This table holds calculated volume per atom, band gap on the k-point mesh and maximum atomic spin moment for 16 crystals that contain chromium. I ran the calculations in VASP at the PBE+U level. Gaps under 0.1 eV are given as zero. Unlike the other columns, the mean atomic mass comes from the formula, not from the calculations.

```
crystal              volume per atom (Å³)  gap on the k-point mesh (eV)  mean atomic mass (u)  max. spin moment of an atom (μB)
Ba2CrRuO6 (I4/mmm)                  13.05                          0.57                  52.4                               2.8
KCrAgO3 (Cmcm)                      15.39                          0.23                  41.2                               2.1
Rb2Cr2Al2O7 (P-3m1)                 21.01                          2.29                  33.9                               2.9
Na4Cr3NiO8 (P2/m)                   10.66                          0.61                  27.2                               3.0
CrCoCuF6 (P4_2nm)                   12.39                          0.34                  32.1                               3.1
Cr2Se3O9 (P6_3/m)                   15.16                          3.18                  34.6                               2.9
Mn3CrGeO7 (P6_3)                    11.95                          0.00                  33.5                               4.5
NaCr3AgO7 (Fmmm)                    11.45                          0.00                  33.2                               2.6
CsRbCrO3 (Cmce)                     21.49                          1.97                  53.1                               1.9
CsCr3F10 (Fm-3m)                    11.91                          0.49                  34.2                               3.0
CrMoO3F2 (P2_1/m)                   13.87                          1.40                  33.4                               3.7
CrCuAgF6 (P4_2nm)                   13.44                          0.00                  37.5                               2.9
Cr3CoAg3O8 (C2/m)                   12.87                          0.66                  44.4                               2.9
Ca3CrInO6 (R-3c)                    12.68                          2.54                  34.8                               2.9
Cs2VCrF10 (Pmc2_1)                  18.75                          1.15                  39.9                               2.0
Ba4MgCr5O15 (P2/m)                  12.21                          0.00                  42.9                               2.3
```

The maximum atomic spin moment of Mn3CrGeO7, 4.5 μB, is the largest in the table, and that of CsRbCrO3, 1.9 μB, is the smallest. In most pairs of crystals, the one with the larger maximum atomic spin moment has the lower mean atomic mass.

The tendency does not hold for Ba2CrRuO6 and Cs2VCrF10. The maximum atomic spin moment of Ba2CrRuO6 is larger (2.8 μB against 2.0 μB), but its mean atomic mass (52.4 u) is higher than that of Cs2VCrF10 (39.9 u). Compared with NaCr3AgO7, Cr2Se3O9 is also out of line. Its maximum atomic spin moment is larger (2.9 μB against 2.6 μB), whereas its mean atomic mass is higher (34.6 u against 33.2 u). I split the table into the 3 crystals that contain caesium and the others. The mean maximum atomic spin moment is 2.3 μB for the first group and 3.0 μB for the second.